# Calculated gap between filled and empty levels and substitution energy for arsenic-doped crystals that contain nitrogen

For 10 arsenic-doped crystals that contain nitrogen, the table gives the gap between filled and empty levels and substitution energy as calculated with PBE in VASP.

```
crystal    crystal structure                      defect  gap between filled and empty levels (eV)  substitution energy (eV)
InN              zinc blende  As-doped, cell of 32 atoms                                       0.0                       0.7
AlGaIn5N7                R3m  As-doped, cell of 42 atoms                                       0.0                       1.4
InAlN2                    Cm  As-doped, cell of 32 atoms                                       0.0                       2.6
AlIn5N6                 P3m1  As-doped, cell of 36 atoms                                       0.0                       1.1
Ga5InN6                 P3m1  As-doped, cell of 36 atoms                                       0.6                       2.2
Ga3AlN4                 P3m1  As-doped, cell of 32 atoms                                       0.6                       3.5
ScGa2N3               P6_3mc  As-doped, cell of 48 atoms                                       0.8                       1.8
Si2N2O                Cmc2_1  As-doped, cell of 30 atoms                                       0.8                       6.7
GaN                 wurtzite  As-doped, cell of 36 atoms                                       1.0                       2.9
GaAlN2                    Cm  As-doped, cell of 36 atoms                                       1.8                       4.1
```

Of all entries, As-doped Si2N2O shows the highest substitution energy (6.7 eV), while As-doped InN shows the lowest substitution energy (0.7 eV). The substitution energy and the gap between filled and empty levels mostly go up together in this table.

Compare As-doped InAlN2 and As-doped ScGa2N3. The substitution energy of As-doped InAlN2 is higher, 2.6 eV against 1.8 eV, but its gap between filled and empty levels is smaller: 0.0 eV against 0.8 eV. Splitting the table, we find a mean substitution energy of 1.6 eV among the 5 crystals that contain indium and 3.8 eV among the remaining ones.

The defects are neutral, and their energies refer to atoms exchanged with the pure elements.